I used ABINIT with PBE to calculate the band gaps for 8 crystals that contain strontium. The table gives the values I obtained. All structures were taken from an earlier relaxation with PBEsol. I added the mean atomic mass for comparison. It is taken from the formula and is not an output of the calculations.

| crystal | structure | band gap (eV) | mean atomic mass (u) |
|---|---|---|---|
| SrCuH3 | cubic perovskite | 0.0 | 30.84 |
| SrSi2 | P4_332 | 0.0 | 47.93 |
| SrTaP2I | Ima2 | 0.0 | 91.48 |
| SrSi2 | R-3m | 0.0 | 47.93 |
| Sr3NbAlO7 | I4mm | 0.2 | 41.23 |
| Sr2TaAlO6 | P4/mmm | 1.2 | 47.92 |
| SrTi2SnO6 | Fm-3m | 1.5 | 39.81 |
| SrCaHf2O6 | P4/mmm | 3.8 | 58.07 |

If I only take the 4 crystals that contain oxygen, the mean band gap is 1.7 eV. The other crystals give a mean of 0.0 eV. As far as this table shows, the band gap does not follow the mean atomic mass in any obvious way.

Calculations of this kind say nothing about whether all of these crystals can be made, and a few of them have only been described on paper.